The table below gives the outward shift of the neighbours, maximum gap near the Fermi level and maximum shift of a host atom of 6 point defects in crystals that contain arsenic. All values were obtained from r2SCAN calculations carried out in GPAW 26.7.0.

| crystal | crystal structure | defect | mean outward shift of neighbours (Å) | max. gap near the Fermi level (eV) | max. shift of a host atom (Å) |
|---|---|---|---|---|---|
| Al2GaSbAs2 | P3m1 | Ga-on-Al antisite (next to 1 As and 3 Sb), cell of 24 atoms | 0.0 | 0.393 | 0.0 |
| SrAgAs | P6_3/mmc | As-on-Ag antisite, cell of 24 atoms | 0.1 | 0.262 | 0.1 |
| GaB5As6 | Pmm2 | B-on-As antisite (site 3 of 4), cell of 24 atoms | -0.2 | 0.479 | 0.3 |
| Al2SbAs | R3m | Sb-on-Al antisite (next to 3 As and 1 Sb), cell of 28 atoms | 0.3 | 0.817 | 0.3 |
| Al5GaAs6 | Pmm2 | Al vacancy (site 3 of 3), cell of 23 atoms | 0.3 | 1.615 | 0.7 |
| Al5InAs6 | Cm | As vacancy (site 2 of 6), cell of 23 atoms | -0.1 | 0.538 | 0.9 |

In general, the maximum gap near the Fermi level tends to be larger where the maximum shift of a host atom is larger. The As-on-Ag antisite in SrAgAs and the Ga-on-Al antisite in Al2GaSbAs2 depart from this pattern: with 0.1 Å against 0.0 Å, the As-on-Ag antisite in SrAgAs has the larger maximum shift of a host atom, yet its maximum gap near the Fermi level of 0.262 eV is smaller than the 0.393 eV found for the Ga-on-Al antisite in Al2GaSbAs2. The Al vacancy in Al5GaAs6 shows the largest maximum gap near the Fermi level (1.615 eV) and the As-on-Ag antisite in SrAgAs the smallest (0.262 eV).